Calculated c-axis product of resistivity and mean free path and mean nearest-neighbour distance of crystals that contain tantalum

The following values of c-axis product of resistivity and mean free path and mean nearest-neighbour distance were calculated for 6 crystals that contain tantalum with r2SCAN, using the unnamed plane-wave code.

| crystal | structure | c-axis product of resistivity and mean free path (×10⁻¹⁶ Ω m²) | mean nearest-neighbour distance (Å) |
|---|---|---|---|
| TaVN | P3m1 | 9.0 | 2.0644 |
| TaMo2C2N | P-3m1 | 15.9 | 2.1681 |
| ZrTaC2 | R-3m | 9.8 | 2.2672 |
| TaP2 | P6/mmm | 4.5 | 2.5348 |
| TaMo5 | P4/mmm | 8.1 | 2.7374 |
| TaW | P4/nmm | 8.0 | 2.7709 |

Crystals with a larger c-axis product of resistivity and mean free path tend to have a smaller mean nearest-neighbour distance. The tendency does not hold for TaMo2C2N and TaVN. The c-axis product of resistivity and mean free path of TaMo2C2N is larger, 15.9 ×10⁻¹⁶ Ω m² against 9.0 ×10⁻¹⁶ Ω m², but its mean nearest-neighbour distance, 2.1681 Å, is larger than that of TaVN, 2.0644 Å. At 2.7709 Å, the mean nearest-neighbour distance of TaW is the largest in the set. That of TaVN, 2.0644 Å, is the smallest.